## Crystals that contain titanium: calculated shear modulus, basal-plane Drude plasma energy and density

The table below lists the shear modulus, basal-plane Drude plasma energy and density of 6 crystals that contain titanium. All values were calculated with r2SCAN in the unnamed code.

| crystal | shear modulus (GPa) | basal-plane Drude plasma energy (eV) | density (g/cm³) |
|---|---|---|---|
| TiTaMoP3 (P3m1) | 112 | 1.9 | 7.6 |
| TiAlRu (I4mm) | 93 | 2.4 | 6.6 |
| HfTiGe2 (P4/mmm) | 47 | 2.6 | 8.2 |
| TiNbMoC2 (R3m) | 140 | 4.2 | 7.1 |
| Ti2VC2N (I4mm) | 212 | 5.5 | 5.4 |
| Ti2MoN3 (I4/mmm) | 141 | 7.8 | 6.7 |

Of the crystals in the table, HfTiGe2 has the highest density, 8.2 g/cm³, and Ti2VC2N has the lowest, 5.4 g/cm³. Broadly speaking, the shear modulus decreases as the density increases in this set, so that a higher density generally means a lower shear modulus. Not every crystal fits this picture. For TiNbMoC2 the density is 7.1 g/cm³, which is higher than the 6.6 g/cm³ of TiAlRu, but for TiAlRu the shear modulus is 93 GPa, and that of TiNbMoC2, 140 GPa, is higher.